### Calculated maximum atomic spin moment and gap between filled and empty levels of point defects in crystals that contain silicon

The table below gives the maximum atomic spin moment and gap between filled and empty levels of 11 point defects in crystals that contain silicon. All values were calculated with HSE06 in the unnamed plane-wave code.

| crystal | crystal structure | defect | max. spin moment of an atom (μB) | gap between filled and empty levels (eV) |
|---|---|---|---|---|
| ZrSiO4 | I4_1/amd | Ga-doped, cell of 36 atoms | 0.124 | 0.000 |
| ZnCu2SiSe4 | Pmn2_1 | Sb-doped, cell of 32 atoms | 0.137 | 0.380 |
| BaSi2 | Pnma | Au-doped, cell of 48 atoms | 0.099 | 0.539 |
| CdCu2SiS4 | Pmn2_1 | Sb-doped, cell of 32 atoms | 0.183 | 0.598 |
| SiN2 | Pa-3 | Cl-doped, cell of 48 atoms | 0.264 | 1.060 |
| Si3N4 | P31c | Mg-doped, cell of 28 atoms | 0.581 | 1.127 |
| ZnAg2SiO4 | Pc | Au-doped, cell of 32 atoms | 0.333 | 1.169 |
| MgSiN2 | Pna2_1 | 3.12% Se | 0.088 | 1.829 |
| Si2N2O | Cmc2_1 | far pair of Nb dopants, cell of 40 atoms | 0.486 | 1.883 |
| SiO2 | I-42d | 12.5% Fe | 3.208 | 2.251 |
| Y2Si2O7 | C2/m | V-doped, cell of 33 atoms | 0.780 | 2.992 |

No crystal in the table exceeds the gap between filled and empty levels of V-doped Y2Si2O7, which is 2.992 eV, and none falls below that of Ga-doped ZrSiO4, which is 0.000 eV. If one sorts the crystals by gap between filled and empty levels, the maximum atomic spin moment mostly increases along with it: a larger gap between filled and empty levels tends to come with a larger maximum atomic spin moment. One exception is MgSiN2 with 3.12% Se. Its gap between filled and empty levels is larger than that of Sb-doped CdCu2SiS4 (1.829 eV against 0.598 eV), and still its maximum atomic spin moment, at 0.088 μB, is smaller than that of Sb-doped CdCu2SiS4, at 0.183 μB.